Volume per atom and density for a set of crystals that contain silicon

I run PBE calculations in VASP for 12 crystals that contain silicon, and the table shows the resulting volume per atom and density. I include the mean atomic mass for comparison, but it comes straight from the formula, not from the calculations.

```
crystal,structure,volume per atom (Å³),density (g/cm³),mean atomic mass (u)
TaSi3,Cu3Au type,14.7,7.47,66.30
SiTe2,F-43m,30.0,5.23,94.43
SiB4C,P6/mmm,7.9,2.92,13.89
Si3B2,P6/mmm,12.5,2.81,21.18
Si2BiTe2,P6/mmm,27.3,6.33,104.07
La3Si2F,P6/mmm,34.5,3.94,81.98
MoSi4,Amm2,15.8,4.37,41.66
SiF,Pmmn,21.3,1.84,23.54
MoSi4,Pm-3m,21.4,3.23,41.66
HfSi2B2,P-1,12.6,6.75,51.26
Si4C,I4/m,12.4,3.32,24.87
GaReSi,P4/nmm,14.0,11.26,94.67
```

On the whole, the density rises with the mean atomic mass: where the mean atomic mass is higher, the density tends to be higher too. Compare SiTe2 with TaSi3. The mean atomic mass is 94.43 u for SiTe2 and 66.30 u for TaSi3. The density is 5.23 g/cm³ and 7.47 g/cm³. So SiTe2 has the higher mean atomic mass and yet the lower density.

Even with its heavier atoms, SiTe2 has the lower density. Each atom takes up 30.0 Å³, compared with 14.7 Å³ in TaSi3, and that settles it. Compare SiTe2 and GaReSi. Their mean atomic mass is nearly equal, 94.43 u against 94.67 u, yet the density is 5.23 g/cm³ for the one and 11.26 g/cm³ for the other.